## Crystals that contain sulfur: effective electron mass, effective hole mass and band gap

This table holds calculated effective electron mass, effective hole mass and band gap for 6 crystals that contain sulfur. The calculations used rSCAN as implemented in GPAW. Structures: relaxed with r2SCAN+D3(BJ) before these calculations.

| crystal | structure | electron mass (mₑ) | hole mass (mₑ) | band gap (eV) |
|---|---|---|---|---|
| SiS2 | P4_2/nmc | 0.39 | 0.975 | 1.907 |
| GaInSeS | R3m | 0.15 | 0.327 | 1.276 |
| Al8Te3Se3S2 | Pm | 0.57 | 0.337 | 1.253 |
| Ga8Te3Se3S2 | Pm | 0.19 | 0.329 | 1.063 |
| Mo2Se3S | P3m1 | 0.71 | 0.887 | 0.809 |
| In8Te3Se3S2 | Pm | 0.12 | 0.220 | 0.670 |

Where the effective hole mass is larger, the effective electron mass is usually larger too. One case against the trend: for SiS2 the effective hole mass is 0.975 mₑ and the effective electron mass is 0.39 mₑ, for Al8Te3Se3S2 the effective hole mass is 0.337 mₑ and the effective electron mass is 0.57 mₑ. The larger effective hole mass here comes with the smaller effective electron mass. Al8Te3Se3S2 0.57 mₑ, Ga8Te3Se3S2 0.19 mₑ, In8Te3Se3S2 0.12 mₑ: one element replaced down the group, the effective electron mass down at each step. For Mo2Se3S the effective electron mass is 0.71 mₑ, the largest effective electron mass listed. For In8Te3Se3S2 it is 0.12 mₑ, the smallest effective electron mass listed.